**Poisson's ratio, elastic constant C11 and volume per atom in crystals of space group I-42m, computed values**

Here you find calculated Poisson's ratio, elastic constant C11 and volume per atom for 12 crystals of space group I-42m. The method is PET-OMat-S, and the program is UPET 0.3.1.

| crystal | Poisson's ratio | C11 (GPa) | volume per atom (Å³) |
|---|---|---|---|
| Be3CoO4 | 0.264 | 262.61 | 8.15 |
| Ga2CdSiAs4 | 0.262 | 89.88 | 24.36 |
| Mg2AlCuS4 | 0.326 | 86.41 | 20.81 |
| In2CdSnP4 | 0.269 | 84.58 | 26.33 |
| MgCu2SiSe4 | 0.322 | 84.38 | 22.47 |
| AlAgHg2S4 | 0.351 | 71.19 | 24.20 |
| In2CdSnAs4 | 0.288 | 65.34 | 29.64 |
| Zn2AlAgTe4 | 0.309 | 58.16 | 30.50 |
| Na3BiO4 | 0.326 | 51.35 | 17.77 |
| NaZn2AlTe4 | 0.337 | 46.47 | 32.26 |
| Ca2GaAgSe4 | 0.416 | 44.86 | 30.71 |
| Rb3SbSe4 | 0.420 | 16.02 | 48.74 |

Ga2CdSiAs4 has the lowest Poisson's ratio of all entries. Rb3SbSe4 has the highest Poisson's ratio. Compare the Poisson's ratio and elastic constant C11 columns. Mostly, where the Poisson's ratio is higher, the elastic constant C11 is lower. The trend is not strict. For Mg2AlCuS4 the Poisson's ratio is 0.326, for In2CdSnAs4 it is 0.288. So Mg2AlCuS4 has the higher Poisson's ratio. But the elastic constant C11 of Mg2AlCuS4 (86.41 GPa) is higher than that of In2CdSnAs4 (65.34 GPa). Of the crystals listed, 3 contain selenium. Their Poisson's ratio averages 0.386, against 0.304 for the others. For Be3CoO4 and Ga2CdSiAs4, the Poisson's ratio is close: 0.264 versus 0.262. The elastic constant C11 is not close: 262.61 GPa versus 89.88 GPa.